Computed density, formation energy and volume per atom for crystals of space group Pm

The table lists the density, formation energy and volume per atom of 15 crystals of space group Pm, calculated with PBE in CP2K.

```json
[
  {"crystal": "Cd2Hg2Se3S", "density (g/cm³)": 6.3, "formation energy (eV/atom)": -0.40, "volume per atom (Å³)": 29.44},
  {"crystal": "Ga5InSb2As4", "density (g/cm³)": 5.2, "formation energy (eV/atom)": -0.23, "volume per atom (Å³)": 26.99},
  {"crystal": "Ca12As3PN4", "density (g/cm³)": 3.0, "formation energy (eV/atom)": -1.08, "volume per atom (Å³)": 21.59},
  {"crystal": "Zr2TiNbSi4", "density (g/cm³)": 5.5, "formation energy (eV/atom)": -0.81, "volume per atom (Å³)": 16.53},
  {"crystal": "Zr4Ti3TaSi8", "density (g/cm³)": 5.8, "formation energy (eV/atom)": -0.81, "volume per atom (Å³)": 16.44},
  {"crystal": "Zr4Ti3VSi8", "density (g/cm³)": 5.0, "formation energy (eV/atom)": -0.78, "volume per atom (Å³)": 16.26},
  {"crystal": "ZrIr3Si3Ge", "density (g/cm³)": 10.7, "formation energy (eV/atom)": -0.53, "volume per atom (Å³)": 15.96},
  {"crystal": "NbMo3Si3Ge", "density (g/cm³)": 7.1, "formation energy (eV/atom)": -0.23, "volume per atom (Å³)": 15.66},
  {"crystal": "Hf2TaNiSi4", "density (g/cm³)": 9.5, "formation energy (eV/atom)": -0.51, "volume per atom (Å³)": 15.57},
  {"crystal": "CoPd2PtSi4", "density (g/cm³)": 8.4, "formation energy (eV/atom)": -0.54, "volume per atom (Å³)": 14.31},
  {"crystal": "Ni3PtSi2Ge2", "density (g/cm³)": 8.6, "formation energy (eV/atom)": -0.41, "volume per atom (Å³)": 13.87},
  {"crystal": "Ni2PdPtSi4", "density (g/cm³)": 8.0, "formation energy (eV/atom)": -0.53, "volume per atom (Å³)": 13.84},
  {"crystal": "ZrHf4TiN4", "density (g/cm³)": 11.1, "formation energy (eV/atom)": -1.57, "volume per atom (Å³)": 13.58},
  {"crystal": "TaCo3Ru3Mo", "density (g/cm³)": 11.8, "formation energy (eV/atom)": -0.10, "volume per atom (Å³)": 13.26},
  {"crystal": "HfTaC2", "density (g/cm³)": 13.7, "formation energy (eV/atom)": -0.94, "volume per atom (Å³)": 11.64}
]
```

HfTaC2 has the highest density in the table (13.7 g/cm³), and Ca12As3PN4 has the lowest density (3.0 g/cm³). Volume per atom and density mostly move in opposite directions in this set.

Cd2Hg2Se3S and Zr4Ti3VSi8 do not follow this: Cd2Hg2Se3S has the larger volume per atom (29.44 Å³ against 16.26 Å³), but its density is higher (6.3 g/cm³ against 5.0 g/cm³). Despite more volume per atom, Cd2Hg2Se3S is denser than Zr4Ti3VSi8. The mean atomic mass accounts for this: 111.87 u for Cd2Hg2Se3S, 49.01 u for Zr4Ti3VSi8. Densities from PBE are usually slightly low, because its volumes are usually slightly large.